Films that contain caesium: band gap and electron affinity

The table lists the band gap and electron affinity of 8 films that contain caesium, calculated with PBE0@PBE in GPAW. Prior to these calculations, all structures were relaxed using PBE.

```
crystal             crystal structure                    film  band gap (eV)  electron affinity (eV)
Cs2SnI6(111)                    Fm-3m                  20.9 Å            1.8                    4.95
Cs2Se3(100)                    Cmc2_1                  12.2 Å            2.5                    2.95
CsLaNF(11-20)                     R3m                   3.9 Å            2.5                    0.76
Cs2O(11-20)                      R-3m                  12.8 Å            2.5                    1.01
Cs2PbCl6(111)                   Fm-3m                  12.5 Å            3.4                    4.99
Cs3Na6B3Se2O7(100)                  –  9 Å, Se at the surface            3.4                    1.16
CsGeBr3(11-20)                    R3m                   8.0 Å            4.1                    2.56
CsKSnCl6(110)                   F-43m                   7.4 Å            4.9                    3.72
```

The largest band gap in the table belongs to CsKSnCl6(110) (4.9 eV). The smallest belongs to Cs2SnI6(111) (1.8 eV). For these crystals, electron affinity and band gap vary largely independently of one another. Cs2SnI6(111) (electron affinity 4.95 eV, band gap 1.8 eV) and Cs2PbCl6(111) (electron affinity 4.99 eV, band gap 3.4 eV) are nearly matched in the first property and distinct in the second.